Listed below are 7 films that contain indium together with their ionisation energy, minimum direct gap and electron affinity. All values were obtained from PBEsol calculations performed in CP2K.

| crystal | crystal structure | film | ionisation energy (eV) | minimum direct gap (eV) | electron affinity (eV) |
|---|---|---|---|---|---|
| In2O3(0001) | R-3c | 14.5 Å | 6.453 | 1.20 | 5.254 |
| Ga5InN6(10-10) | P31m | 14.6 Å | 6.078 | 1.42 | 4.654 |
| InP(110) | zinc blende | 12.6 Å | 5.317 | 1.04 | 4.279 |
| InBP2(11-20) | – | 7 Å, P at the surface | 5.032 | 0.74 | 4.492 |
| In2B2AsP3(11-20) | – | 7 Å, As at the surface | 4.916 | 0.72 | 4.375 |
| InCuO2(11-20) | R-3m | 6.6 Å | 4.797 | 0.26 | 4.541 |
| Al2GaInN4(100) | I-4 | 9.1 Å | 4.779 | 0.57 | 4.330 |

Within the table, the minimum direct gap is largest for Ga5InN6(10-10), at 1.42 eV, and smallest for InCuO2(11-20), at 0.26 eV. The minimum direct gap and the ionisation energy broadly increase together: where the minimum direct gap is larger, the ionisation energy is usually higher. The tendency does not hold for Ga5InN6(10-10) and In2O3(0001). Although the minimum direct gap of Ga5InN6(10-10) is larger (1.42 eV compared with 1.20 eV), its ionisation energy, 6.078 eV, is lower than that of In2O3(0001), 6.453 eV.